Ionisation energy, electron affinity and minimum direct gap across films with (001) faces

The table below lists ionisation energy, electron affinity and minimum direct gap for 11 films with (001) faces. All values are calculated, using PBEsol in VASP 6.6.1.

| crystal | crystal structure | film | ionisation energy (eV) | electron affinity (eV) | minimum direct gap (eV) |
|---|---|---|---|---|---|
| SiGe2H(001) | – | 10 Å, H-capped, H at the surface | 4.6 | 3.69 | 0.862 |
| Ge3Sn(001) | C2/m | 7.1 Å, H-capped | 4.6 | 3.77 | 0.932 |
| RuTe2(001) | Pa-3 | 12.8 Å | 4.9 | 4.62 | 0.259 |
| Si(001) | diamond | 13.6 Å, H-capped | 4.9 | 3.99 | 0.904 |
| Sc2SnO5(001) | – | 10 Å, O at the surface | 5.4 | 2.07 | 3.546 |
| K2Na3Cl5(001) | – | 14 Å, K at the surface | 5.5 | 0.80 | 4.726 |
| Na4SnS4(001) | P-42_1c | 3.5 Å | 5.6 | 3.41 | 2.271 |
| Ge3Sn2O10(001) | – | 7 Å, Sn at the surface | 5.7 | 5.52 | 0.173 |
| CsSrBr3(001) | Pnma | 8.1 Å | 6.4 | 2.21 | 4.166 |
| NbGaO4(001) | P2/c | 12.4 Å | 6.9 | 4.25 | 2.640 |
| BiAsO4(001) | I4_1/a | 8.7 Å | 7.3 | 4.62 | 2.788 |

For minimum direct gap, K2Na3Cl5(001) is at the top with 4.726 eV. Ge3Sn2O10(001) is at the bottom with 0.173 eV. There is a rough inverse trend. A larger minimum direct gap mostly comes with a smaller electron affinity.

The trend breaks for BiAsO4(001) and SiGe2H(001). Their minimum direct gaps are 2.788 eV and 0.862 eV, their electron affinities 4.62 eV and 3.69 eV. So BiAsO4(001) has the larger minimum direct gap but a larger electron affinity. I split the table. The 3 crystals that contain germanium average 0.656 eV in minimum direct gap. The remaining ones average 2.663 eV.